**Tellurium vacancies and their defect formation energy, outward shift of the neighbours and maximum shift of a host atom**

We calculated the defect formation energy, outward shift of the neighbours and maximum shift of a host atom of 10 tellurium vacancies at the MACE-MPA-0 level with MACE 0.3.16. The values are listed in the table below.

| crystal | crystal structure | defect | defect formation energy (eV) | mean outward shift of neighbours (Å) | max. shift of a host atom (Å) |
|---|---|---|---|---|---|
| GeSb2Te3Se | – | Te vacancy (next to 3 Ge and 3 Sb), sheet, cell of 27 atoms | 1.32 | −0.19 | 0.59 |
| KNaTe | Pnma | Te vacancy, cell of 23 atoms | 3.51 | 0.09 | 0.17 |
| MgZn4Te5 | R3m | Te vacancy (site 3 of 5), cell of 29 atoms | 3.24 | −0.22 | 0.48 |
| RuTe2 | Pa-3 | Te vacancy, cell of 23 atoms | 3.75 | 0.05 | 0.16 |
| Bi2Sb2Te4SeS | – | Te vacancy (site 4 of 4), sheet, cell of 19 atoms | 1.02 | −0.04 | 0.22 |
| Al4TeSeS2 | – | Te vacancy, sheet, cell of 31 atoms | 1.92 | −0.33 | 0.50 |
| MoTeS | – | Te vacancy, sheet, cell of 35 atoms | 1.22 | −0.04 | 0.22 |
| CaMg5Te6 | Cm | Te vacancy (site 2 of 6), cell of 23 atoms | 3.69 | −0.51 | 0.70 |
| GeTe | rock salt | Te vacancy, cell of 31 atoms | 1.69 | 0.12 | 0.12 |
| CaTe | rock salt | Te vacancy, cell of 31 atoms | 3.84 | 0.08 | 0.08 |

The values of outward shift of the neighbours span the interval between −0.51 Å, for the Te vacancy in CaMg5Te6, and 0.12 Å, for the Te vacancy in GeTe. In most cases, a crystal whose maximum shift of a host atom is larger has an outward shift of the neighbours that is smaller. The Te vacancy in GeSb2Te3Se and the Te vacancy in MgZn4Te5 provide a counterexample. The maximum shift of a host atom of the Te vacancy in GeSb2Te3Se is larger (0.59 Å against 0.48 Å), but the outward shift of the neighbours of the Te vacancy in GeSb2Te3Se is larger (−0.19 Å against −0.22 Å).

The defect energies correspond to neutral defects, referenced to the pure elements for any atoms added or removed.